Crystals that contain nickel and their calculated transverse speed of sound, mean nearest-neighbour distance and formation energy

The following data cover 15 crystals that contain nickel. For each crystal they give the transverse speed of sound, mean nearest-neighbour distance and formation energy, calculated with PET-OMat-S in UPET.

```
crystal             transverse speed of sound (km/s)  mean nearest-neighbour distance (Å)  formation energy (eV/atom)
MnFe2Ni8Pt (P4mm)                                3.1                                2.507                     -0.1255
FeNiPtMo (P4mm)                                  2.8                                2.599                     -0.1107
Zn2NiCuS8 (P-1)                                  2.8                                2.196                     -0.2655
NiPtIr2Si4 (Pm)                                  2.8                                2.391                     -0.6581
NiPtRu2 (P3m1)                                   2.7                                2.585                      0.0318
Ni6SbSe2 (I4mm)                                  2.2                                2.423                     -0.1837
AlIn3Ni2 (Cmmm)                                  2.1                                2.566                     -0.1697
Ni2PdRuGe4 (Pm)                                  2.3                                2.432                     -0.2919
NiIr (Pmmm)                                      2.7                                2.498                      0.0385
NiW (P4/mmm)                                     2.4                                2.655                      0.0752
Al2NiPt (Pmn2_1)                                 2.3                                2.511                     -0.7600
HfNiSi4 (R-3m)                                   3.2                                2.394                     -0.3508
MnCo2Ni4Ru (P-4m2)                               3.0                                2.515                      0.0381
Co3Ni3W2 (Amm2)                                  3.0                                2.513                     -0.0723
Ni3Ru2Si10 (Immm)                                2.8                                2.368                     -0.3639
```

In most cases, a larger mean nearest-neighbour distance goes with a higher formation energy. AlIn3Ni2 runs against this tendency when compared with NiIr. Its mean nearest-neighbour distance is larger, with 2.566 Å as opposed to 2.498 Å. Its formation energy, however, is lower, with -0.1697 eV/atom as opposed to 0.0385 eV/atom.

Al2NiPt likewise breaks the pattern relative to Zn2NiCuS8. It has the larger mean nearest-neighbour distance of the two, 2.511 Å compared with 2.196 Å. Its formation energy is nonetheless lower, -0.7600 eV/atom compared with -0.2655 eV/atom. The 3 crystals that contain silicon have a mean formation energy of -0.4576 eV/atom. The remaining crystals average -0.1496 eV/atom.